## Density, minimum direct gap and mean nearest-neighbour distance in crystals that contain cadmium

Below are density, minimum direct gap and mean nearest-neighbour distance for 12 crystals that contain cadmium. All values come from PBEsol calculations run in VASP 6.6.1.

```
crystal             density (g/cm³)  minimum direct gap (eV)  mean nearest-neighbour distance (Å)
SrCdF4 (P4/mmm)               5.269                      4.1                               2.3898
SrCdF4 (P4/nmm)               5.277                      3.8                               2.4020
Mg5CdO6 (Cmmm)                4.497                      3.3                               2.1038
RbKCd2F6 (Fm-3m)              4.488                      3.0                               2.3874
Mg3CdSi2Ge2N8 (P1)            4.491                      2.8                               1.8642
Li2CdSiO4 (C2/m)              4.692                      2.7                               1.9017
CdPtH6 (R-3)                  7.295                      2.3                               1.6934
CdSe2 (Pa-3)                  6.211                      0.7                               2.5181
ZnCd4Te5 (Cm)                 5.827                      0.7                               2.7388
CdAgAuSiS4 (I-4)              5.553                      0.6                               2.2821
BaCdSbF (P4/nmm)              6.500                      0.2                               2.7845
Ga2Cd3SnO8 (Cm)               6.745                      0.2                               2.0332
```

The highest density belongs to CdPtH6 with 7.295 g/cm³, the lowest density to RbKCd2F6 with 4.488 g/cm³. In general, the minimum direct gap decreases as the density increases, though not in every case. SrCdF4 (P4/mmm) and RbKCd2F6 go against this. SrCdF4 (P4/mmm) has the higher density (5.269 g/cm³ against 4.488 g/cm³), yet its minimum direct gap, 4.1 eV, is larger than that of RbKCd2F6, 3.0 eV. The tendency likewise fails for SrCdF4 (P4/nmm) and Mg3CdSi2Ge2N8. With 5.277 g/cm³ against 4.491 g/cm³, SrCdF4 (P4/nmm) has the higher density, while its minimum direct gap (3.8 eV) is larger than that of Mg3CdSi2Ge2N8 (2.8 eV). Averaged over the 3 crystals that contain silicon, the density is 4.912 g/cm³. For the remaining crystals it is 5.790 g/cm³.